# Worked example with crystals that contain tantalum: density, Young's modulus, transverse speed of sound and bulk modulus

Here we look at 8 crystals that contain tantalum. For each one, the table gives the density, Young's modulus, transverse speed of sound and bulk modulus as calculated with PET-OMAD-S using UPET 0.3.1.

| crystal | structure | density (g/cm³) | Young's modulus (GPa) | transverse speed of sound (km/s) | bulk modulus (GPa) |
|---|---|---|---|---|---|
| TaNb3N4 | P-6m2 | 10.0 | 476.73 | 4.4 | 301.56 |
| TaNb2C3 | I4/mmm | 10.1 | 375.93 | 3.8 | 287.06 |
| TaNbSb2 | Cm | 10.4 | 168.99 | 2.5 | 139.97 |
| ZrTaC2 | P4/mmm | 10.5 | 402.67 | 3.9 | 261.80 |
| TaNbC2 | Imm2 | 10.9 | 308.78 | 3.3 | 263.77 |
| Ti2TaRu3 | Cmmm | 11.0 | 241.21 | 2.9 | 222.53 |
| Ta2Be | I4/mcm | 14.2 | 249.10 | 2.6 | 172.32 |
| Ta2CuRu | P4mm | 14.5 | 199.19 | 2.3 | 218.10 |

As a general pattern, the transverse speed of sound tends to be lower where the density is higher. Some crystals may not follow it. Exceptions do occur, such as TaNbC2 compared with TaNbSb2. With 10.9 g/cm³ against 10.4 g/cm³, TaNbC2 has the higher density, but its transverse speed of sound (3.3 km/s) is higher than that of TaNbSb2 (2.5 km/s).